# Computed mean nearest-neighbour distance, Fermi velocity and density of states near the Fermi level for a set of crystals of space group F-43m

We compute the mean nearest-neighbour distance, Fermi velocity and density of states near the Fermi level of 8 crystals of space group F-43m with PBE, using VASP, and collect the results in the table below. We derive the mean atomic mass from each formula, independently of the calculations.

```json
[
  {"crystal": "CuAuPtSn", "mean nearest-neighbour distance (Å)": 2.802, "mean Fermi velocity (×10⁵ m/s)": 8.7, "DOS within 0.2 eV of the Fermi level (states/eV per atom)": 0.409, "mean atomic mass (u)": 143.6},
  {"crystal": "LaMgAlAu", "mean nearest-neighbour distance (Å)": 3.111, "mean Fermi velocity (×10⁵ m/s)": 6.7, "DOS within 0.2 eV of the Fermi level (states/eV per atom)": 0.438, "mean atomic mass (u)": 96.8},
  {"crystal": "MnGaNiSn", "mean nearest-neighbour distance (Å)": 2.765, "mean Fermi velocity (×10⁵ m/s)": 4.2, "DOS within 0.2 eV of the Fermi level (states/eV per atom)": 0.481, "mean atomic mass (u)": 75.5},
  {"crystal": "GdMgHgPt", "mean nearest-neighbour distance (Å)": 3.030, "mean Fermi velocity (×10⁵ m/s)": 6.6, "DOS within 0.2 eV of the Fermi level (states/eV per atom)": 0.617, "mean atomic mass (u)": 144.3},
  {"crystal": "GaNiPtRe", "mean nearest-neighbour distance (Å)": 2.650, "mean Fermi velocity (×10⁵ m/s)": 2.4, "DOS within 0.2 eV of the Fermi level (states/eV per atom)": 1.126, "mean atomic mass (u)": 127.4},
  {"crystal": "Nb2AlCo", "mean nearest-neighbour distance (Å)": 2.723, "mean Fermi velocity (×10⁵ m/s)": 2.1, "DOS within 0.2 eV of the Fermi level (states/eV per atom)": 1.221, "mean atomic mass (u)": 67.9},
  {"crystal": "TiNiCuW", "mean nearest-neighbour distance (Å)": 2.623, "mean Fermi velocity (×10⁵ m/s)": 2.1, "DOS within 0.2 eV of the Fermi level (states/eV per atom)": 1.310, "mean atomic mass (u)": 88.5},
  {"crystal": "TiNbAlRu", "mean nearest-neighbour distance (Å)": 2.743, "mean Fermi velocity (×10⁵ m/s)": 2.4, "DOS within 0.2 eV of the Fermi level (states/eV per atom)": 1.358, "mean atomic mass (u)": 67.2}
]
```

A larger mean nearest-neighbour distance mostly goes with a higher Fermi velocity in this set. The trend does not hold for LaMgAlAu and CuAuPtSn. Although the mean nearest-neighbour distance of LaMgAlAu is larger (3.111 Å against 2.802 Å), its Fermi velocity is lower (6.7 ×10⁵ m/s against 8.7 ×10⁵ m/s). The mean nearest-neighbour distance ranges from 2.623 Å for TiNiCuW to 3.111 Å for LaMgAlAu.